Let's start with the table. It has 8 films with (11-20) faces that contain sulfur, and the minimum direct gap, ionisation energy and electron affinity for each come from calculations with r2SCAN in VASP. Before these calculations, the crystal structures had already been relaxed with PBEsol.

| crystal | crystal structure | film | minimum direct gap (eV) | ionisation energy (eV) | electron affinity (eV) |
|---|---|---|---|---|---|
| LiGaS2(11-20) | P3m1 | 15.2 Å | 1.86 | 6.069 | 4.2 |
| AlTlSeS(11-20) | R3m | 7.3 Å | 1.58 | 5.729 | 4.2 |
| MgCd3Te2S2(11-20) | R3m | 6.5 Å | 2.13 | 5.793 | 3.7 |
| CdS(11-20) | wurtzite | 8.2 Å | 2.34 | 6.383 | 4.0 |
| Mg2Zn2SeS3(11-20) | P3m1 | 9.8 Å | 3.13 | 6.208 | 3.1 |
| Zn3Cd2SeS4(11-20) | R3m | 5.9 Å | 2.42 | 6.097 | 3.7 |
| KBiS2(11-20) | – | 10 Å, K at the surface | 1.47 | 4.479 | 3.0 |
| ScInTeS(11-20) | – | 7 Å, Te at the surface | 1.03 | 4.841 | 3.9 |

For minimum direct gap, the two ends are Mg2Zn2SeS3(11-20) at 3.13 eV and ScInTeS(11-20) at 1.03 eV. A crystal with a larger minimum direct gap here usually also has a higher ionisation energy, though it isn't a strict rule. Not every crystal fits, though. MgCd3Te2S2(11-20) has a minimum direct gap of 2.13 eV against 1.86 eV for LiGaS2(11-20), but its ionisation energy, at 5.793 eV, is lower than the 6.069 eV of LiGaS2(11-20).